**A table of crystals that contain oxygen and their shear modulus, elastic constant C12, elastic constant C13 and elastic constant C11**

This table collects 12 crystals that contain oxygen together with their shear modulus, elastic constant C12, elastic constant C13 and elastic constant C11. The values come from calculations with SevenNet-0, run in SevenNet.

| crystal | shear modulus (GPa) | C12 (GPa) | C13 (GPa) | C11 (GPa) |
|---|---|---|---|---|
| TiZnO3 (R-3c) | 84 | 186.01 | 130 | 365.8 |
| Ga2O3 (R-3c) | 76 | 171.14 | 124 | 340.3 |
| MgGeO3 (R-3) | 84 | 135.52 | 86 | 325.0 |
| Lu3ScAl2Ga2O12 (R3) | 76 | 152.84 | 87 | 313.6 |
| IrO2 (rutile) | 66 | 217.23 | 247 | 266.9 |
| Ca2VCoO6 (P4/mmm) | 60 | 101.88 | 99 | 207.6 |
| Sr2TiPbO6 (P4mm) | 44 | 65.11 | 60 | 195.5 |
| TaNbV2O10 (P4) | 40 | 60.16 | 57 | 192.7 |
| ScAlBi2O6 (P-6m2) | 40 | 141.55 | 124 | 181.0 |
| BaSrIrO4 (I4mm) | 37 | 89.64 | 79 | 146.7 |
| Mg4HfGeO8 (P3m1) | 18 | 76.30 | 61 | 128.6 |
| SrY2B2O7 (R32) | 13 | 51.75 | 45 | 85.4 |

As a general tendency, the shear modulus is higher where the elastic constant C11 is higher. The trend is not followed by Ga2O3 and MgGeO3. The elastic constant C11 of Ga2O3 is higher (340.3 GPa, against 325.0 GPa for MgGeO3), while the shear modulus of Ga2O3, at 76 GPa, is lower than the 84 GPa of MgGeO3. The crystals that contain strontium, 3 in all, have a mean shear modulus of 31 GPa, while the other crystals have a mean of 60 GPa.